**Crystals of space group P3m1 that contain germanium: density, formation energy and volume per atom**

The table lists the density, formation energy and volume per atom of 11 crystals of space group P3m1 that contain germanium, all calculated with PBEsol in SIESTA 5.4.2.

| crystal | density (g/cm³) | formation energy (eV/atom) | volume per atom (Å³) |
|---|---|---|---|
| Ge5C3 | 5.510 | 0.540 | 15.038 |
| CdGeCO | 5.767 | 0.418 | 15.336 |
| GeSnCO | 5.816 | 0.117 | 15.656 |
| TiSi2GeO8 | 2.114 | -2.383 | 19.941 |
| Ge7C | 5.261 | 0.359 | 20.534 |
| HfSi2GeO8 | 2.870 | -2.414 | 20.988 |
| ZrSi2GeO8 | 2.279 | -2.390 | 21.136 |
| Si2GePbO8 | 2.998 | -1.562 | 21.414 |
| SiGe3 | 4.536 | 0.030 | 22.514 |
| SiGe7 | 4.851 | 0.016 | 22.954 |
| SiGe3Pb2 | 6.437 | 0.314 | 28.393 |

Crystals with a higher formation energy mostly had a higher density as well. The tendency did not hold for Ge5C3 and SiGe3Pb2. Ge5C3 had a formation energy of 0.540 eV/atom and a density of 5.510 g/cm³, while SiGe3Pb2 had 0.314 eV/atom and 6.437 g/cm³, so the higher formation energy came with the lower density. A mean formation energy of -1.369 eV/atom was found for the 6 crystals that contain oxygen, compared with 0.252 eV/atom for the remaining ones.